Computed maximum atomic spin moment and band gap of single layers

For 7 single layers, the table reports the maximum atomic spin moment and band gap. These are calculated values: GPAW was used with RPBE throughout. The geometries were not relaxed with the method used for the values here, but with PBEsol.

| crystal | max. spin moment of an atom (μB) | band gap (eV) |
|---|---|---|
| CrTe2 | 2.466 | 0.000 |
| MnFeBr4 | 4.355 | 0.000 |
| CrGeTe3 | 2.821 | 0.283 |
| TiNiBr2O2 | 1.471 | 0.214 |
| CrSnTe3 | 2.827 | 0.222 |
| CrSiTe3 | 2.832 | 0.438 |
| TiMnBr2O2 | 4.228 | 0.000 |

The mean band gap is 0.236 eV for the 4 crystals that contain tellurium and 0.071 eV for all the others. Knowing the band gap of a crystal in this set does not tell you much about its maximum atomic spin moment.